### Volume per atom and density of crystals that contain magnesium

The table below lists 13 crystals that contain magnesium with their volume per atom and density, all of them calculated with PET-OMAD-S in UPET.

<table>
<tr><th>crystal</th><th>structure</th><th>volume per atom (Å³)</th><th>density (g/cm³)</th></tr>
<tr><td>MgAl2S4</td><td>spinel</td><td>18.684</td><td>2.62</td></tr>
<tr><td>Mg3Zn3Se5S</td><td>Cm</td><td>23.601</td><td>4.08</td></tr>
<tr><td>MgCN2</td><td>P6_3/mmc</td><td>10.839</td><td>2.46</td></tr>
<tr><td>Na2Mg2TeC</td><td>Pmm2</td><td>23.911</td><td>2.71</td></tr>
<tr><td>Mg2CdHg2Te5</td><td>C222_1</td><td>34.012</td><td>5.86</td></tr>
<tr><td>MgZnPI</td><td>P3m1</td><td>27.790</td><td>3.70</td></tr>
<tr><td>CaMgC4</td><td>Cm</td><td>13.724</td><td>2.27</td></tr>
<tr><td>MgSiGeSnN4</td><td>Pm</td><td>12.633</td><td>4.93</td></tr>
<tr><td>Mg4AlSb</td><td>R-3m</td><td>24.852</td><td>2.74</td></tr>
<tr><td>MgCdTeS</td><td>P3m1</td><td>28.450</td><td>4.32</td></tr>
<tr><td>LiMg</td><td>P-3m1</td><td>21.261</td><td>1.22</td></tr>
<tr><td>MgHgTe2</td><td>I-42d</td><td>33.950</td><td>5.87</td></tr>
<tr><td>Mg4Cd2Te3Se2S</td><td>Cm</td><td>29.427</td><td>4.21</td></tr>
</table>

Looking across the table, a higher density tends to come with a larger volume per atom. Compare MgSiGeSnN4 with Na2Mg2TeC. The density is higher for MgSiGeSnN4 (4.93 g/cm³ against 2.71 g/cm³), but the volume per atom of MgSiGeSnN4 is smaller (12.633 Å³ against 23.911 Å³). Dividing the mean atomic mass in u by the volume per atom in Å³ and multiplying by 1.6605 gives the density in g/cm³, since density is simply mass over volume per atom.